Crystals of space group F-43m: density, mean nearest-neighbour distance and net spin moment per atom

Here we compare 8 crystals of space group F-43m by their density, mean nearest-neighbour distance and net spin moment per atom. Every value comes from a PBEsol calculation in VASP 6.6.1.

<table>
<tr><th>crystal</th><th>density (g/cm³)</th><th>mean nearest-neighbour distance (Å)</th><th>net moment per atom (μB)</th></tr>
<tr><td>RbKVF6</td><td>2.6</td><td>2.0886</td><td>0.11</td></tr>
<tr><td>KVAgF6</td><td>3.5</td><td>2.0353</td><td>0.11</td></tr>
<tr><td>KLaRuSnO6</td><td>6.5</td><td>2.1378</td><td>0.20</td></tr>
<tr><td>TiCo4W</td><td>11.1</td><td>2.4397</td><td>0.21</td></tr>
<tr><td>BaFePbBiO6</td><td>8.5</td><td>2.1108</td><td>0.30</td></tr>
<tr><td>CsRbMnHgF6</td><td>5.0</td><td>2.2171</td><td>0.30</td></tr>
<tr><td>MnAl4HgSe8</td><td>5.3</td><td>2.5375</td><td>0.36</td></tr>
<tr><td>TaCoW2</td><td>16.9</td><td>2.6879</td><td>0.39</td></tr>
</table>

- Crystals with a higher density mostly have a larger mean nearest-neighbour distance as well.
- Compare BaFePbBiO6 with CsRbMnHgF6. The density is higher for BaFePbBiO6, 8.5 g/cm³ against 5.0 g/cm³, and still the mean nearest-neighbour distance of BaFePbBiO6 is smaller: 2.1108 Å against 2.2171 Å.
- No crystal here has a density above that of TaCoW2, 16.9 g/cm³, and none falls below that of RbKVF6, 2.6 g/cm³.